### Computed magnetocrystalline anisotropy per volume and density of states near the Fermi level for crystals that contain manganese

Listed here are 10 crystals that contain manganese with their magnetocrystalline anisotropy per volume and density of states near the Fermi level, calculated with PBEsol in VASP 6.6.1.

| crystal | structure | magnetic anisotropy per volume, positive for an easy axis (MJ/m³) | DOS within 0.2 eV of the Fermi level (states/eV per atom) |
|---|---|---|---|
| Mn3Ga | Cu3Au type | 0.00 | 1.39 |
| MnCo | CsCl type | 0.00 | 0.91 |
| Mn4Co3Ni | P4/mmm | -0.03 | 0.86 |
| CaMn2P2 | P-3m1 | -0.83 | 0.67 |
| MnTe | zinc blende | 0.00 | 0.61 |
| MnGe2 | I4/mcm | -0.36 | 0.59 |
| Mn4Al5Co | P4/mmm | 1.57 | 0.47 |
| MnGa4 | Im-3m | 0.00 | 0.44 |
| MnAu2Sn | Heusler | 0.00 | 0.31 |
| MnB2 | P6/mmm | -0.50 | 0.31 |

The density of states near the Fermi level shows no clear trend with the magnetocrystalline anisotropy per volume. For the 3 crystals that contain cobalt, the mean magnetocrystalline anisotropy per volume is 0.51 MJ/m³, against -0.24 MJ/m³ for the rest.